Listed here are 13 crystals that contain zinc with their density and transverse speed of sound. I obtained every value from PBEsol calculations run in the unnamed plane-wave code.

| crystal | structure | density (g/cm³) | transverse speed of sound (km/s) |
|---|---|---|---|
| ZnFe2Co4Si | P4/nmm | 8.43 | 3.47 |
| ZnCdO2 | P4/mmm | 7.58 | 2.67 |
| HfZn3Al2Ga | C2/m | 6.74 | 2.81 |
| Zn2TeSe | P2 | 6.21 | 2.21 |
| ZnAg2GeTe2Se2 | P1 | 5.95 | 1.71 |
| Zn3CdAs8 | C222 | 5.79 | 2.17 |
| ZnTe | R3m | 5.74 | 2.04 |
| Zn3CdTe3Se | P3m1 | 5.72 | 1.89 |
| ZnCd3HgS5 | Cm | 5.37 | 1.91 |
| ZnF2 | rutile | 4.93 | 2.69 |
| MgZn3Se4 | Cm | 4.78 | 2.20 |
| MgZn4S3O2 | Imm2 | 4.26 | 2.82 |
| Mg4Zn2Te3S3 | Cm | 3.75 | 2.12 |

The density ranges from 3.75 g/cm³ for Mg4Zn2Te3S3 to 8.43 g/cm³ for ZnFe2Co4Si. Sorting by transverse speed of sound does not bring the density into any clear order.